**Results for crystals of four elements: volume per atom, density and band gap**

This page gives calculated volume per atom, density and band gap for 16 crystals of four elements. The calculations were done in GPAW at the RPBE+D3 level. Unlike the other columns, the mean atomic mass needs no calculation beyond the formula.

| crystal | volume per atom (Å³) | mean atomic mass (u) | density (g/cm³) | band gap (eV) |
|---|---|---|---|---|
| SnPbAsP (R3m) | 33.77 | 107.95 | 5.309 | 0.6 |
| GaBPN (P-6m2) | 15.51 | 31.38 | 3.360 | 0.4 |
| NaLiCl2O8 (Amm2) | 13.36 | 19.07 | 2.370 | 5.6 |
| Al2GaInO6 (R3) | 10.06 | 33.45 | 5.521 | 2.9 |
| AlGa2BP4 (Pm) | 18.41 | 37.64 | 3.395 | 0.8 |
| AlGaIn2O6 (R3) | 11.28 | 42.23 | 6.218 | 2.0 |
| Al2GaInSe6 (P1) | 26.33 | 71.23 | 4.493 | 1.4 |
| KLaSn2O6 (P4/mmm) | 13.89 | 51.14 | 6.113 | 1.2 |
| GaTlTeSe (R3m) | 31.06 | 120.17 | 6.425 | 0.2 |
| CuAg2Br2Cl (P3m1) | 21.88 | 79.09 | 6.003 | 0.2 |
| AlBPN (P-6m2) | 14.52 | 20.69 | 2.367 | 0.3 |
| AlGaPN (Pmc2_1) | 15.56 | 35.42 | 3.780 | 0.3 |
| NaSrIn3P4 (P-43m) | 28.09 | 64.33 | 3.803 | 0.4 |
| Na2CuBr2Cl (P3m1) | 23.43 | 50.80 | 3.601 | 1.5 |
| SnPbSbP (R3m) | 37.41 | 119.66 | 5.311 | 0.6 |
| AlGaInP3 (Cm) | 22.43 | 50.74 | 3.756 | 1.6 |

SnPbSbP comes out with the largest volume per atom, at 37.41 Å³, while Al2GaInO6 has the smallest volume per atom, at 10.06 Å³. There is a rough trend that the mean atomic mass is higher where the volume per atom is larger. GaBPN and AlGaIn2O6 go the other way. Although the volume per atom of GaBPN (15.51 Å³) is larger than that of AlGaIn2O6 (11.28 Å³), the mean atomic mass of GaBPN (31.38 u) is lower than that of AlGaIn2O6 (42.23 u). We see this again for AlGa2BP4 compared with KLaSn2O6: the volume per atom is 18.41 Å³ for AlGa2BP4 and 13.89 Å³ for KLaSn2O6, so AlGa2BP4 has the larger volume per atom, but the mean atomic mass of AlGa2BP4 is lower at 37.64 u versus 51.14 u. The 4 crystals that contain oxygen have a mean volume per atom of 12.15 Å³, the others one of 24.03 Å³.